Niobium-doped crystals that contain aluminium, calculated change in volume per atom, distance to the site's neighbours and substitution energy

For 9 niobium-doped crystals that contain aluminium, the change in volume per atom, distance to the site's neighbours and substitution energy were calculated with MACE-MPA-0. The calculations were run in MACE 0.3.16, and the results are collected in the table.

| crystal | crystal structure | defect | change in volume (%) | mean distance to neighbours (Å) | substitution energy (eV) |
|---|---|---|---|---|---|
| TaAlRu2 | P4/mmm | Nb-doped, cell of 32 atoms | 0.08 | 2.71 | 0.403 |
| Al5Mo | R-3c | Nb-doped, cell of 48 atoms | 0.48 | 2.80 | -0.200 |
| Ti3Ta3Al2C4 | P3m1 | Nb-doped, cell of 48 atoms | 0.31 | 2.16 | 0.475 |
| TaAl3 | I4/mmm | Nb-doped, cell of 36 atoms | 0.07 | 2.79 | -0.455 |
| Ti4Al3Ga | Pmmm | Nb-doped, cell of 32 atoms | 0.21 | 2.84 | 0.150 |
| TiAl6W | P4/mmm | Nb-doped, cell of 32 atoms | -0.02 | 2.78 | -0.159 |
| Ti3AlC | Pm-3m | Nb-doped, cell of 40 atoms | 0.35 | 2.13 | 0.490 |
| TiAl3 | Cu3Au type | Nb-doped, cell of 32 atoms | 0.20 | 2.81 | 0.362 |
| Al | Immm | Nb-doped, cell of 48 atoms | -0.57 | 2.82 | -1.191 |

A tendency can be seen for the substitution energy to be lower in crystals whose distance to the site's neighbours is larger. An exception is found for Nb-doped Ti4Al3Ga and Nb-doped TaAl3: the distance to the site's neighbours of Nb-doped Ti4Al3Ga is larger (2.84 Å against 2.79 Å), yet its substitution energy is higher (0.150 eV against -0.455 eV).

Although the distance to the site's neighbours is nearly the same for Nb-doped Ti4Al3Ga (2.84 Å) and Nb-doped Al (2.82 Å), their substitution energy is not: 0.150 eV for Nb-doped Ti4Al3Ga, -1.191 eV for Nb-doped Al. Among the listed crystals, 5 contain titanium. Their mean substitution energy is 0.264 eV, against -0.361 eV for the others. Defect energies are for neutral defects, with atoms exchanged with the pure elements.